Calculated values of the minimum optical phonon frequency, maximum zone-centre phonon frequency without LO shift, longitudinal speed of sound and bulk modulus are reported for 14 crystals that contain sulfur. All calculations were performed with UPET at the PET-MAD-S 1.6 level.

| crystal | min. optical phonon at Γ (cm⁻¹) | max. phonon at Γ, no LO shift (cm⁻¹) | longitudinal speed of sound (km/s) | bulk modulus (GPa) |
|---|---|---|---|---|
| K4GeCS6 (P-62m) | 31.35 | 903.08 | 3.9 | 22.09 |
| BaWS4 (I4_1/a) | 27.76 | 483.03 | 3.3 | 33.27 |
| Ba2Li2CS (P-6m2) | 52.55 | 420.29 | 4.1 | 39.68 |
| Hg4TeS3 (Cm) | 13.83 | 263.33 | 2.9 | 47.36 |
| Mg2Hg4Se3S3 (P3m1) | 18.29 | 356.50 | 3.4 | 50.18 |
| ZnHgSeS (R3m) | 34.20 | 289.15 | 3.6 | 57.29 |
| Ge3Se2S (P-3m1) | -121.33 | 211.17 | 4.5 | 57.33 |
| CdHgS2 (P3m1) | 29.26 | 288.15 | 3.5 | 57.42 |
| Ge4SeS7 (R3m) | 82.00 | 357.19 | 4.9 | 57.73 |
| KTiS2 (P-3m1) | 112.79 | 403.68 | 6.0 | 61.06 |
| Zn2CdHgS4 (Cm) | 27.82 | 326.47 | 4.2 | 63.47 |
| Cu6MoSnS8 (Pm) | 55.82 | 405.90 | 4.8 | 76.65 |
| GaInS3 (R32) | 63.85 | 361.00 | 5.2 | 87.84 |
| WS3 (ReO3 type) | -54.06 | 355.96 | 6.0 | 120.32 |

The mean longitudinal speed of sound is 3.5 km/s for the 5 members that contain mercury and 4.7 km/s for the remainder of the set. A higher longitudinal speed of sound is generally accompanied by a higher bulk modulus, although the trend is not strict.

An exception is provided by K4GeCS6 and Hg4TeS3: K4GeCS6 has the higher longitudinal speed of sound (3.9 km/s against 2.9 km/s), yet its bulk modulus is lower (22.09 GPa against 47.36 GPa). A further exception was found for Ba2Li2CS and CdHgS2. The higher longitudinal speed of sound was obtained for Ba2Li2CS (4.1 km/s against 3.5 km/s), yet its bulk modulus (39.68 GPa) is lower than that of CdHgS2 (57.42 GPa).

The occurrence of negative values among the tabulated phonon frequencies corresponds to imaginary modes, from which it is concluded that the structure is not stable in this form.